The table lists the density, volume per atom and net spin moment per atom of 9 crystals of space group Amm2, as calculated with PBEsol in VASP.

| crystal | density (g/cm³) | volume per atom (Å³) | net moment per atom (μB) |
|---|---|---|---|
| NaLiFe2F6 | 3.979 | 10.667 | 0.80 |
| MnFe3CoNiPt2 | 12.259 | 12.364 | 1.80 |
| Fe3Ni5 | 8.971 | 10.666 | 1.33 |
| MnCu4HgGe2Te8 | 6.340 | 27.430 | 0.29 |
| MnFe3Ni2Pt2 | 12.251 | 12.368 | 1.70 |
| Co4NiPd3 | 10.503 | 12.128 | 1.09 |
| Co9Cu5 | 9.401 | 10.701 | 1.01 |
| MnFeNi3Pd3 | 10.052 | 12.516 | 1.18 |
| Fe6Co2NiPt3 | 12.497 | 12.145 | 1.72 |

In general, the net spin moment per atom is larger where the density is higher. Not all crystals follow this pattern. For Co4NiPd3, the density is 10.503 g/cm³ and thus higher than the 8.971 g/cm³ of Fe3Ni5, while the net spin moment per atom of Co4NiPd3 (1.09 μB) is smaller than that of Fe3Ni5 (1.33 μB). Fe6Co2NiPt3 shows the highest density of the table and NaLiFe2F6 the lowest.